Calculated electron affinity and effective electron mass of single layers that contain selenium

The table below lists the electron affinity and effective electron mass of 10 single layers that contain selenium, all of which were calculated with PBE+D3(BJ) in VASP.

```
crystal       electron affinity (eV)  electron mass (mₑ)
Cu2WSe2S2                      3.934               1.172
NbSe2Br2                       4.136               0.952
HfSnSe4                        5.159               0.479
ZnCd3Se4                       4.032               0.336
SnSe2                          5.198               0.330
GeSn2Se6                       5.344               0.306
GaSe                           3.798               0.157
Bi2Se3                         4.991               0.112
Bi2TeSe2                       4.703               0.106
Bi2Sb4Te6Se3                   4.310               0.100
```

Knowing the electron affinity of a crystal in this table does not give a clear indication of its effective electron mass.